A comparison of work function and density of states near the Fermi level in films that contain nitrogen

The table below lists the work function and density of states near the Fermi level of 15 films that contain nitrogen, calculated with PW91 in SIESTA. Structural relaxation was carried out beforehand with a different method, PBEsol.

| crystal | crystal structure | film | work function (eV) | DOS within 0.2 eV of the Fermi level (states/eV per atom) |
|---|---|---|---|---|
| ZrHf2Ti2N5(110) | I4/mmm | 4.4 Å | 2.0 | 0.49 |
| Ta2NbN3(010) | Imm2 | 13.5 Å | 4.3 | 0.37 |
| TaNbN(11-20) | P3m1 | 4.6 Å | 3.1 | 0.75 |
| NbN(11-20) | WC type | 4.4 Å | 3.5 | 0.84 |
| Ta2CN(100) | Imm2 | 6.0 Å | 3.9 | 0.62 |
| ScN(001) | rock salt | 17.9 Å | 3.3 | 0.02 |
| NbMoN2(11-20) | P-6m2 | 7.3 Å | 3.8 | 0.41 |
| ZrTi2N3(10-10) | P-3m1 | 8.0 Å | 3.6 | 0.53 |
| ZrN(001) | rock salt | 9.1 Å | 1.8 | 0.42 |
| ZrV2CN2(11-20) | P3m1 | 7.6 Å | 3.1 | 0.50 |
| ZrTi4N5(001) | I4/m | 8.6 Å | 2.4 | 0.46 |
| TiN(110) | rock salt | 8.9 Å | 2.8 | 0.37 |
| TaN(11-20) | WC type | 5.9 Å | 4.0 | 0.56 |
| HfMoN2(11-20) | P-6m2 | 5.4 Å | 3.2 | 0.24 |
| TiMo3N2(010) | Imm2 | 8.4 Å | 3.5 | 0.60 |

Among the crystals in the table, NbN(11-20) has the highest density of states near the Fermi level, at 0.84 states/eV per atom, and ScN(001) has the lowest density of states near the Fermi level, at 0.02 states/eV per atom. No consistent tendency in the work function can be read from the density of states near the Fermi level for this set of crystals.